**Single layers: electron affinity, minimum direct gap and ionisation energy**

The following table collects the calculated electron affinity, minimum direct gap and ionisation energy of 7 single layers. The calculations were carried out in VASP at the r2SCAN+rVV10 level. The structures used here are those obtained earlier by relaxation with r2SCAN.

```
crystal   electron affinity (eV)  minimum direct gap (eV)  ionisation energy (eV)
GeAsSe                      3.72                      2.3                    5.94
SnAsSe                      4.05                      2.1                    6.08
CdMoTeO6                    4.76                      3.7                    8.34
CdMoSeO6                    5.13                      3.8                    8.87
ZrSe2                       5.14                      1.5                    6.03
Hf2TiSe6                    5.36                      0.4                    5.74
CdMoSO6                     5.83                      3.3                    9.13
```

With respect to the ionisation energy, the extremes are CdMoSO6 at 9.13 eV and Hf2TiSe6 at 5.74 eV. The ionisation energy and the minimum direct gap tend to rise together across the table. Of SnAsSe and GeAsSe, it is SnAsSe that has the higher ionisation energy (6.08 eV, against 5.94 eV for GeAsSe). Its minimum direct gap, however, is smaller: 2.1 eV against 2.3 eV.